### Films that contain gallium and their mean nearest-neighbour distance and surface energy

We calculated the mean nearest-neighbour distance and surface energy of 15 films that contain gallium with PET-OMat-S, using UPET, and the results are listed below.

| crystal | crystal structure | film | mean nearest-neighbour distance (Å) | surface energy (J/m²) |
|---|---|---|---|---|
| GaCuTe2(11-20) | R-3m | 8.1 Å | 2.6405 | 0.28 |
| Li3Ga2(0001) | R-3m | 13.8 Å | 2.5982 | 1.65 |
| GaSb(110) | zinc blende | 6.6 Å | 2.6861 | 0.46 |
| GaIn2Sb3(010) | Imm2 | 20.3 Å | 2.7631 | 0.36 |
| GaAs(110) | zinc blende | 8.2 Å | 2.4715 | 0.55 |
| GaHg(001) | P2_13 | 11.4 Å | 2.8040 | 0.09 |
| AlGaAu(110) | half-Heusler | 10.8 Å | 2.6184 | 0.85 |
| Ga3AsP2(100) | I-4m2 | 5.8 Å | 2.3897 | 0.70 |
| GaInAsP(010) | Cm | 4.1 Å | 2.4121 | 0.44 |
| GaIn3As2P2(010) | Cm | 4.2 Å | 2.4647 | 0.42 |
| GaInAsN(11-20) | P3m1 | 7.4 Å | 2.1725 | -0.10 |
| GaAu(100) | Pnma | 9.1 Å | 2.6286 | 0.66 |
| Ga3Co(100) | P4_2/mnm | 6.3 Å | 2.4170 | 1.37 |
| ZrGa2(010) | Cmmm | 13.0 Å | 2.8197 | 1.18 |
| GaAlP2(11-20) | R3m | 7.8 Å | 2.3525 | 0.82 |

We do not see any clear link between surface energy and mean nearest-neighbour distance for these crystals.